# Table of c-axis product of resistivity and mean free path and formation energy for crystals that contain indium

I calculated the c-axis product of resistivity and mean free path and formation energy of 10 crystals that contain indium with PBEsol, using the unnamed code, and put the results in the table below. The mean atomic mass column comes straight from the chemical formula, not from the calculations.

```
crystal,structure,c-axis product of resistivity and mean free path (×10⁻¹⁶ Ω m²),formation energy (eV/atom),mean atomic mass (u)
InCu2Au,P-3m1,11.36,0.1279,109.7
In3Ag,P-3m1,8.73,0.0367,113.1
InCu5,R32,7.45,0.0291,72.1
InAg2Au,P3m1,13.10,-0.0060,131.9
InAg3,I4/mmm,8.87,-0.0665,109.6
InAgAuSb,P3m1,16.38,-0.0943,135.4
InAu2Pd,P3m1,13.34,-0.1084,153.8
In4CuAu,P4/mmm,11.03,-0.1346,120.0
In2AgAu2,P-3m1,16.80,-0.1736,146.3
In2Au2Pd,P-3m1,9.84,-0.2228,146.0
```

Of all the entries, In2AgAu2 comes out with the largest c-axis product of resistivity and mean free path (16.80 ×10⁻¹⁶ Ω m²), while the smallest c-axis product of resistivity and mean free path belongs to InCu5 (7.45 ×10⁻¹⁶ Ω m²). In general, the c-axis product of resistivity and mean free path and the mean atomic mass go up together here. Where the c-axis product of resistivity and mean free path is larger, the mean atomic mass tends to be higher too. It doesn't hold for every pair. For InCu2Au I get a c-axis product of resistivity and mean free path of 11.36 ×10⁻¹⁶ Ω m² and a mean atomic mass of 109.7 u, for In2Au2Pd a c-axis product of resistivity and mean free path of 9.84 ×10⁻¹⁶ Ω m² and a mean atomic mass of 146.0 u, so InCu2Au has the larger c-axis product of resistivity and mean free path but its mean atomic mass is lower.